The table below lists the minimum direct gaps of 6 crystals of space group P4/mmm, calculated with LDA+U in Quantum ESPRESSO. The relaxation of the structures was done separately, with PBEsol, before these calculations. The mean atomic mass column does not come from the calculations but from the chemical formula.

```json
[
  {"crystal": "ZrTiSn2O6", "minimum direct gap (eV)": 1.5, "mean atomic mass (u)": 47},
  {"crystal": "Sr2HfPbO6", "minimum direct gap (eV)": 1.3, "mean atomic mass (u)": 66},
  {"crystal": "Sr2ZrTiO6", "minimum direct gap (eV)": 2.7, "mean atomic mass (u)": 41},
  {"crystal": "ZrTiPb2O6", "minimum direct gap (eV)": 2.0, "mean atomic mass (u)": 65},
  {"crystal": "Ba2ZrTiO6", "minimum direct gap (eV)": 2.3, "mean atomic mass (u)": 51},
  {"crystal": "Sr2HfTiO6", "minimum direct gap (eV)": 2.4, "mean atomic mass (u)": 50}
]
```

Of all the crystals here, Sr2ZrTiO6 has the largest minimum direct gap (2.7 eV), while Sr2HfPbO6 has the smallest (1.3 eV). Looking down the columns, the crystals with the higher mean atomic mass usually have the smaller minimum direct gap.

Ba2ZrTiO6 and ZrTiSn2O6 go against this. The mean atomic mass of Ba2ZrTiO6 is higher (51 u against 47 u), but its minimum direct gap is larger than that of ZrTiSn2O6 (2.3 eV against 1.5 eV). Sr2HfPbO6 and ZrTiPb2O6 are a useful pair here: almost the same mean atomic mass (66 u versus 65 u), but a clearly different minimum direct gap (1.3 eV versus 2.0 eV).